### Table of mean nearest-neighbour distances: crystals that contain cobalt

The following table gives mean nearest-neighbour distances for 17 crystals that contain cobalt. These are calculated values, obtained with GPAW at the PBEsol level. The mean atomic mass is derived from the formula, not from the calculations.

```
crystal	structure	mean atomic mass (u)	mean nearest-neighbour distance (Å)
AlFeCoNi	P4mm	50	2.44
FeCoNi2	Pmm2	58	2.46
Co2NiPd	Cmmm	71	2.51
CoNi3Cu8	Pm-3m	62	2.34
VCo3Si3Ge	R3	48	2.31
CoPtSi	half-Heusler	94	2.40
Be2Fe2CoNiSi2	P-4m2	38	2.31
Co3PdSi4	R3	49	2.34
Co3Ni2Si10	C2/m	38	2.30
CoSi	P2_13	44	2.30
CaCoAgAs2	I-4m2	71	2.63
Fe4Co3Ni	Cmmm	57	2.42
MnCo3	P4/mmm	58	2.43
Al4CoNi2Ag	Pmmm	49	2.49
CoAgAu2Sn4	P2/m	129	2.65
TaAlCo2	P4/mmm	81	2.51
TiFe2Co2Ni7	P-4m2	57	2.46
```

There is a general tendency for the mean nearest-neighbour distance to be larger where the mean atomic mass is higher. CoNi3Cu8 and Al4CoNi2Ag are an exception: the mean atomic mass of CoNi3Cu8 is higher (62 u against 49 u), but its mean nearest-neighbour distance of 2.34 Å is smaller than that of Al4CoNi2Ag (2.49 Å).